Table of band gaps for crystals that contain oxygen

This table contains band gaps of 13 crystals that contain oxygen, computed at the rev-vdW-DF2 level with Quantum ESPRESSO. Unlike the other columns, the mean atomic mass follows from the formula alone.

| crystal | mean atomic mass (u) | band gap (eV) |
|---|---|---|
| PbO (wurtzite) | 112 | 1.77 |
| Sn4Te2Se3S2O (Pm) | 87 | 0.00 |
| SnPb2O4 (P1) | 85 | 1.91 |
| InAgO (Pma2) | 80 | 0.00 |
| Sn6SeO5 (Amm2) | 73 | 0.38 |
| NbWO4 (P-3m1) | 57 | 0.00 |
| GeSnO2 (I4mm) | 56 | 0.66 |
| MgSn3O4 (Amm2) | 56 | 0.98 |
| WGeO4 (P4/mmm) | 53 | 0.00 |
| WMo3O8 (P-6m2) | 50 | 0.50 |
| Sn3SO6 (P2_1/m) | 48 | 2.32 |
| Mg2CdSnO4 (Pmm2) | 43 | 0.21 |
| CrWO6 (Amm2) | 41 | 1.02 |

In these data, the band gap gives no clear indication of the mean atomic mass.